# Formation energy and mean nearest-neighbour distance of crystals that contain oxygen

The formation energy and mean nearest-neighbour distance of 12 crystals that contain oxygen are tabulated below. I obtained them from calculations with MACE-MPA-0, carried out in MACE 0.3.16.

```
crystal                formation energy (eV/atom)  mean nearest-neighbour distance (Å)
Ba3LaRu2O9 (P6_3/mmc)                      -2.325                                 2.19
Sc2BiClO4 (P4/mmm)                         -2.625                                 2.18
MgZnO2 (Fd-3m)                             -2.134                                 2.14
MgHfIn2O6 (P-3m1)                          -2.352                                 2.12
K2MgSiO4 (F-43m)                           -2.501                                 2.11
MgCd3O4 (Amm2)                             -1.514                                 2.10
AlGaIn2O4 (P-3m1)                          -1.855                                 2.08
Mg3Zn3Cd2O8 (P3m1)                         -1.883                                 2.01
LiCuBi2O6 (R32)                            -1.127                                 1.95
K3Ta2NbB2O12 (Amm2)                        -2.746                                 1.86
Na2Ga2Si3GeO12 (P1)                        -2.431                                 1.76
SrHfSi3O9 (P-6c2)                          -3.229                                 1.74
```

There is no consistent pattern linking formation energy to mean nearest-neighbour distance among these entries. Of all entries, Ba3LaRu2O9 shows the largest mean nearest-neighbour distance (2.19 Å), while SrHfSi3O9 shows the smallest mean nearest-neighbour distance (1.74 Å).